Crystals of space group I4mm that contain oxygen compared by density and effective electron mass

The table lists the density and effective electron mass of 9 crystals of space group I4mm that contain oxygen, calculated with PBE in SIESTA.

| crystal | density (g/cm³) | electron mass (mₑ) |
|---|---|---|
| KLi2AuO2 | 5.2 | 1.099 |
| TaSbO5 | 4.7 | 0.820 |
| WSnO5 | 4.7 | 0.815 |
| LuMgScO4 | 6.3 | 0.811 |
| BaLaScO4 | 5.8 | 0.680 |
| BaSrTi2O6 | 5.4 | 0.603 |
| LaLuMgO4 | 7.4 | 0.588 |
| LaScPbO4 | 7.1 | 0.516 |
| LuMgAlO4 | 6.1 | 0.255 |

The density averages 6.8 g/cm³ over the 3 crystals that contain lanthanum and 5.4 g/cm³ over all others. Where the density is higher, the effective electron mass is mostly smaller. One exception: LuMgScO4 has a higher density than BaSrTi2O6 (6.3 g/cm³ against 5.4 g/cm³), while its effective electron mass is larger (0.811 mₑ against 0.603 mₑ).